Maximum zone-centre phonon frequency without LO shift, estimated Vickers hardness and elastic constant C11 for a set of crystals that contain arsenic: calculated values

Calculations with PET-OMAD-S+D3(BJ) in UPET 0.3.1 were carried out for 10 crystals that contain arsenic. The table gives the resulting maximum zone-centre phonon frequency without LO shift, estimated Vickers hardness and elastic constant C11.

| crystal | structure | max. phonon at Γ, no LO shift (cm⁻¹) | estimated Vickers hardness (GPa) | C11 (GPa) |
|---|---|---|---|---|
| Al5SbAs2P2 | I-4m2 | 441.6 | 5.3 | 122.65 |
| In4SbAs2P | P-42m | 301.1 | 3.7 | 77.59 |
| Al2BSbAs2 | I-4m2 | 565.8 | 5.6 | 111.35 |
| Al5As2P3 | R3m | 467.2 | 5.9 | 142.83 |
| Al5AsP4 | I-4 | 442.0 | 6.2 | 129.59 |
| Al2AsP | P-4m2 | 424.2 | 5.8 | 140.12 |
| In2AsP | P-4m2 | 310.7 | 4.2 | 109.22 |
| Al2GaSbAs2 | I-4m2 | 366.6 | 4.9 | 111.75 |
| GaInAs2 | P-4m2 | 246.5 | 4.3 | 108.36 |
| Al2GaSb2As | I-4m2 | 352.7 | 4.6 | 107.04 |

Crystals with a higher elastic constant C11 tend to have a higher estimated Vickers hardness as well, although the relation is not strict. One departure from the trend concerns In2AsP and Al2GaSb2As. With an elastic constant C11 of 109.22 GPa, In2AsP lies above Al2GaSb2As at 107.04 GPa, but its estimated Vickers hardness, 4.2 GPa, is lower than that of Al2GaSb2As, 4.6 GPa. Averaged over the 3 crystals that contain indium, the elastic constant C11 is 98.39 GPa. For the others, the average is 123.62 GPa.